# Effective hole mass and volume per atom of crystals of space group Cmmm that contain oxygen

The table below lists the effective hole mass and volume per atom of 8 crystals of space group Cmmm that contain oxygen, calculated with r2SCAN in the unnamed code.

| crystal | hole mass (mₑ) | volume per atom (Å³) |
|---|---|---|
| BaSrO4 | 2.6 | 15.4 |
| BaCaZr2O6 | 1.3 | 14.1 |
| CaZr2PbO6 | 0.5 | 13.7 |
| Zr2Sn3O10 | 1.8 | 12.4 |
| ScTaO4 | 2.1 | 11.9 |
| HfSiO4 | 1.7 | 10.1 |
| Sc2TaNbO8 | 2.1 | 11.9 |
| ScNbO4 | 2.0 | 11.9 |

Of all the crystals in the table, BaSrO4 has the largest volume per atom (15.4 Å³) and HfSiO4 has the smallest volume per atom (10.1 Å³). Knowing the volume per atom of a crystal in this set tells us little about its effective hole mass.